**Volume per atom and net spin moment per atom across crystals of space group R-3m**

Below are 16 crystals of space group R-3m. For each one, the table shows the volume per atom and net spin moment per atom that come out of our PBE+U calculations in VASP 6.6.1.

```
crystal      volume per atom (Å³)  net moment per atom (μB)
Y3Mn2Sb3O14                 12.77                       0.0
NaCr3Fe2O8                  11.01                       0.1
Cs3Mn2NiF9                  18.33                       0.1
Zn3FeNi3O8                  10.35                       0.1
Zn2CrFe3O8                  11.05                       0.1
Co5BiO8                     11.62                       0.1
Cs4Mg3CoF12                 16.47                       0.1
Ba4CoRe2O12                 14.15                       0.2
K4SrFe3F12                  17.50                       0.2
Na2NbNi3O8                  12.01                       0.2
LaV5O12                     12.98                       0.2
Li4Ni3SbO8                   9.43                       0.3
Rb2SrCo2F8                  18.56                       0.5
Y3Mn4BiO14                  11.66                       0.5
Mn3Co2SbO8                  12.06                       0.6
Sr3Mn10O17                  12.90                       1.4
```

The volume per atom runs from 9.43 Å³ for Li4Ni3SbO8 up to 18.56 Å³ for Rb2SrCo2F8. Knowing the net spin moment per atom of a crystal here tells us little about its volume per atom. We get a mean volume per atom of 17.71 Å³ for the 4 crystals that contain fluorine and 11.83 Å³ for all the others.